Calculations with r2SCAN in GPAW yield the band gap, volume per atom and minimum optical phonon frequency of the 17 crystals that contain zinc in the table.

| crystal | structure | band gap (eV) | volume per atom (Å³) | min. optical phonon at Γ (cm⁻¹) |
|---|---|---|---|---|
| ZnAl2S4 | spinel | 2.895 | 17.9 | 126.3 |
| Zn3Te2Se | I-4m2 | 1.630 | 26.4 | 55.3 |
| Zn4Te2SeS | P-42m | 1.490 | 24.5 | 63.5 |
| Mg3ZnTeSe2S | Amm2 | 1.438 | 26.1 | 47.9 |
| ZnCdTe2 | P-4m2 | 1.378 | 31.5 | 46.0 |
| MgZnPI | P3m1 | 1.294 | 28.6 | 56.4 |
| NaZnP | half-Heusler | 1.060 | 18.7 | 168.1 |
| ZnTe | P6_422 | 1.039 | 25.7 | 53.0 |
| MgZnSe2 | R-3m | 0.867 | 19.7 | 61.0 |
| ZnBiAsSe | R3m | 0.423 | 29.6 | 29.7 |
| Zn5TeC2 | P-62m | 0.191 | 16.5 | 40.6 |
| NaZn3 | Cu3Au type | 0.000 | 17.2 | 64.7 |
| Sc2ZnIr | Heusler | 0.000 | 17.4 | 95.2 |
| ZnCd | Fd-3m | 0.000 | 18.4 | 78.0 |
| ZnAu | Fd-3m | 0.000 | 16.1 | 93.1 |
| ZrZn3 | Fm-3m | 0.000 | 16.0 | 139.7 |
| ZnCu2 | I4/mmm | 0.000 | 12.2 | 187.6 |

At the extremes of minimum optical phonon frequency stand ZnCu2 with 187.6 cm⁻¹ and ZnBiAsSe with 29.7 cm⁻¹. Crystals with a higher minimum optical phonon frequency tend to have a smaller volume per atom.

An exception is Zn4Te2SeS: its minimum optical phonon frequency is higher than that of Zn5TeC2 (63.5 cm⁻¹ against 40.6 cm⁻¹), yet its volume per atom is larger (24.5 Å³ against 16.5 Å³). Also contrary to the tendency, NaZnP has a higher minimum optical phonon frequency than NaZn3, 168.1 cm⁻¹ compared with 64.7 cm⁻¹, while its volume per atom, at 18.7 Å³, is larger than the 17.2 Å³ found for NaZn3. A mean minimum optical phonon frequency of 51.0 cm⁻¹ holds for the 6 crystals that contain tellurium, and one of 100.0 cm⁻¹ for the others. Whether every one of these crystals can be made is not settled by such calculations. Some exist only on paper.